Calculations with revTPSS in VASP 6.6.1 give the ionisation energy and minimum direct gap for each of the 13 films that contain arsenic in the table. The crystal structures were relaxed beforehand with PBEsol.

| crystal | crystal structure | film | ionisation energy (eV) | minimum direct gap (eV) |
|---|---|---|---|---|
| AlGaInAs3(11-20) | P3m1 | 6.2 Å | 5.13 | 0.613 |
| GaIn4As4P(100) | I-4m2 | 8.4 Å | 4.94 | 1.027 |
| Al2InAsP2(11-20) | P3m1 | 8.0 Å | 5.42 | 1.470 |
| In2AsP(11-20) | P3m1 | 8.4 Å | 5.25 | 1.479 |
| Al3SbAs2(010) | Imm2 | 12.4 Å | 4.91 | 1.113 |
| SrCd2As2(0001) | P-3m1 | 14.7 Å | 4.05 | 0.412 |
| Al2InAs2P(100) | I-4m2 | 10.1 Å | 5.17 | 1.132 |
| KMgAs(11-20) | P6_3mc | 6.7 Å | 3.79 | 0.951 |
| AsP(11-20) | R3m | 5.4 Å | 4.98 | 0.571 |
| GaAs(110) | zinc blende | 4.0 Å | 5.24 | 1.780 |
| Ga3SbAs2(010) | Imm2 | 18.5 Å | 4.54 | 0.644 |
| Ga5As2P3(11-20) | R3m | 3.9 Å | 5.42 | 1.963 |
| Ga3In2SbAs4(010) | Cm | 6.3 Å | 4.91 | 0.654 |

On the whole, the minimum direct gap and the ionisation energy rise together: where the minimum direct gap is larger, the ionisation energy is mostly higher too. The trend does not hold for KMgAs(11-20) and AsP(11-20). Although KMgAs(11-20) has the larger minimum direct gap, 0.951 eV compared with 0.571 eV, its ionisation energy of 3.79 eV is lower than that of AsP(11-20), 4.98 eV. A mean ionisation energy of 5.20 eV is found for the 6 crystals that contain phosphorus, against 4.65 eV for the remaining ones.